For 6 crystals of space group P3m1, the density of states near the Fermi level and formation energy were calculated in VASP with r2SCAN+D3(BJ), and the table collects the results. The mean atomic mass came from the formula, not from the calculations.

```json
[
  {"crystal": "HfTaSnTe6", "DOS within 0.2 eV of the Fermi level (states/eV per atom)": 0.42, "formation energy (eV/atom)": -0.4669, "mean atomic mass (u)": 138.19},
  {"crystal": "HfTaSnSe6", "DOS within 0.2 eV of the Fermi level (states/eV per atom)": 0.28, "formation energy (eV/atom)": -0.9365, "mean atomic mass (u)": 105.78},
  {"crystal": "NbMoTeSe3", "DOS within 0.2 eV of the Fermi level (states/eV per atom)": 0.53, "formation energy (eV/atom)": -0.7057, "mean atomic mass (u)": 92.23},
  {"crystal": "ReSnSe2S2", "DOS within 0.2 eV of the Fermi level (states/eV per atom)": 0.35, "formation energy (eV/atom)": -0.1615, "mean atomic mass (u)": 87.83},
  {"crystal": "HfTaSnS6", "DOS within 0.2 eV of the Fermi level (states/eV per atom)": 0.25, "formation energy (eV/atom)": -1.2073, "mean atomic mass (u)": 74.50},
  {"crystal": "InB2PN2", "DOS within 0.2 eV of the Fermi level (states/eV per atom)": 0.12, "formation energy (eV/atom)": -0.4957, "mean atomic mass (u)": 32.57}
]
```

For density of states near the Fermi level, the extremes were NbMoTeSe3 at 0.53 states/eV per atom and InB2PN2 at 0.12 states/eV per atom. A higher mean atomic mass tended to go with a higher density of states near the Fermi level. One exception was HfTaSnTe6: its mean atomic mass was higher than that of NbMoTeSe3 (138.19 u against 92.23 u), yet its density of states near the Fermi level was lower (0.42 states/eV per atom against 0.53 states/eV per atom). The series HfTaSnS6 0.25 states/eV per atom, HfTaSnSe6 0.28 states/eV per atom, HfTaSnTe6 0.42 states/eV per atom differed in one element only, taken down a group, and the density of states near the Fermi level rose throughout. The mean density of states near the Fermi level was 0.39 states/eV per atom for the 3 crystals that contain selenium, against 0.26 states/eV per atom for the rest.